Table of formation energy, mean nearest-neighbour distance and density for crystals that contain gadolinium

The table lists 8 crystals that contain gadolinium with their formation energy, mean nearest-neighbour distance and density. All values were calculated with MACE-MPA-0 in MACE 0.3.16.

| crystal | structure | formation energy (eV/atom) | mean nearest-neighbour distance (Å) | density (g/cm³) |
|---|---|---|---|---|
| GdCuAs2 | P4/nmm | -0.8333 | 2.6930 | 7.9 |
| Gd2BiO2 | I4/mmm | -2.7464 | 2.5330 | 8.7 |
| GdCoNi4 | Cmmm | -0.2532 | 2.4835 | 9.0 |
| LaGd3O6 | P3m1 | -3.5791 | 2.3507 | 7.8 |
| Gd2O3 | R-3c | -3.5878 | 2.2828 | 7.7 |
| Gd2AlGaO6 | R-3 | -3.0938 | 1.9935 | 7.7 |
| GdNbO4 | I4_1/amd | -3.1767 | 1.9514 | 5.6 |
| GdGa3B4O12 | R32 | -2.5200 | 1.5179 | 5.0 |

The density spans a range from 5.0 g/cm³ for GdGa3B4O12 to 9.0 g/cm³ for GdCoNi4. Crystals with a larger mean nearest-neighbour distance tend to have a higher density as well. The rule is not strict. GdCuAs2 is an exception. Its mean nearest-neighbour distance is larger than that of GdCoNi4 (2.6930 Å against 2.4835 Å). Yet its density, 7.9 g/cm³, is lower than that of GdCoNi4, 9.0 g/cm³.